## Crystals that contain oxygen and their calculated minimum direct gaps

Calculations with G0W0@PBE in VASP yielded the minimum direct gaps of 9 crystals that contain oxygen, which are listed below. Prior to these calculations, the geometries were relaxed with LDA. The mean atomic mass listed in the table follows from the composition and requires no calculation.

| crystal | structure | minimum direct gap (eV) | mean atomic mass (u) |
|---|---|---|---|
| Ba2ZrTiO6 | P4mm | 4.2 | 51 |
| SnPbO3 | cubic perovskite | 4.3 | 75 |
| BaSrTiSnO6 | Pmm2 | 5.1 | 49 |
| ZrTiPb2O6 | R3m | 3.9 | 65 |
| SrO | P6_3/mmc | 4.2 | 52 |
| LaTaO4 | P-4m2 | 3.6 | 64 |
| CO2 | P4_12_12 | 9.9 | 15 |
| ScTaO4 | I-4m2 | 4.5 | 48 |
| BaTi2PbO6 | Fm-3m | 3.3 | 54 |

The mean atomic mass tends to be lower where the minimum direct gap is larger, although the trend is not strict. An exception is SnPbO3: its minimum direct gap (4.3 eV) is larger than that of BaTi2PbO6 (3.3 eV), yet its mean atomic mass (75 u) is higher than that of BaTi2PbO6 (54 u). The minimum direct gap ranges from 3.3 eV for BaTi2PbO6 to 9.9 eV for CO2.